Longitudinal speed of sound, volume per atom and density of crystals of four elements

For 12 crystals of four elements, the longitudinal speed of sound, volume per atom and density were calculated with SevenNet-0, using SevenNet 0.13.0. The results are given in the following table.

| crystal | longitudinal speed of sound (km/s) | volume per atom (Å³) | density (g/cm³) |
|---|---|---|---|
| TaNb5C3N3 (P31m) | 6.84 | 11.229 | 8.9 |
| K2NbBiO6 (P4/mmm) | 6.25 | 14.443 | 5.5 |
| Ta2NbMoO8 (P-1) | 6.10 | 12.387 | 7.6 |
| SrCaMg2O8 (P-1) | 5.87 | 11.833 | 3.6 |
| LuScTa2O8 (P2) | 5.44 | 12.346 | 8.0 |
| Al4BSbAs4 (Imm2) | 5.22 | 22.272 | 4.0 |
| TaWMoAs3 (P3m1) | 4.52 | 16.849 | 11.3 |
| GaInAsP (I2_12_12_1) | 4.36 | 24.766 | 4.9 |
| NaLi4Ag3S4 (P-43m) | 4.12 | 18.796 | 3.7 |
| Mg2CuAgAs2 (P-4m2) | 4.04 | 18.137 | 5.6 |
| InAg7AuSn (Pm) | 2.93 | 19.487 | 10.1 |
| RbTlSnF6 (P3m1) | 2.50 | 18.293 | 5.3 |

In most cases, a larger volume per atom was accompanied by a lower longitudinal speed of sound. A comparison of Al4BSbAs4 and Mg2CuAgAs2 gave a contrary result: Al4BSbAs4 had a larger volume per atom (22.272 Å³, against 18.137 Å³ for Mg2CuAgAs2), but its longitudinal speed of sound was higher (5.22 km/s, against 4.04 km/s). Among the crystals in the table, 3 contain niobium. Their mean longitudinal speed of sound was 6.40 km/s, while that of the others was 4.33 km/s.